In the table below, 14 crystals that contain niobium are listed together with their densities of states near the Fermi level, which were calculated with LDA using Quantum ESPRESSO. Relaxation of the crystal structures had been carried out with r2SCAN in advance. It should be noted that the mean atomic mass is taken from the formula rather than from the calculations.

| crystal | structure | mean atomic mass (u) | DOS within 0.2 eV of the Fermi level (states/eV per atom) |
|---|---|---|---|
| TiNbAl6 | C2/m | 37.83 | 0.34 |
| NbV2CN2 | Pm | 39.14 | 0.25 |
| Zr2NbO6 | P-3m1 | 41.26 | 0.74 |
| TiNb4N5 | C2/m | 48.95 | 0.43 |
| ZrNb3N4 | I4/mmm | 53.25 | 0.47 |
| TiNbSi2Ge2 | C2 | 57.03 | 0.30 |
| BaSrNbPbO6 | Pmmm | 62.10 | 0.06 |
| TaNb4N5 | R-3m | 62.26 | 0.47 |
| Nb2AsP | Imm2 | 72.93 | 0.18 |
| NbAl5Ir2 | I4/mmm | 76.53 | 0.14 |
| TaNb2P3 | Cm | 76.61 | 0.22 |
| Ta2NbN3 | P-6 | 82.80 | 0.12 |
| Ta2Nb3As5 | C2/m | 101.52 | 0.62 |
| NbIr6W | P-6m2 | 178.76 | 0.47 |

No clear relation between the density of states near the Fermi level and the mean atomic mass is seen in this table. In this set, the density of states near the Fermi level is highest for Zr2NbO6 and lowest for BaSrNbPbO6, with values of 0.74 states/eV per atom and 0.06 states/eV per atom.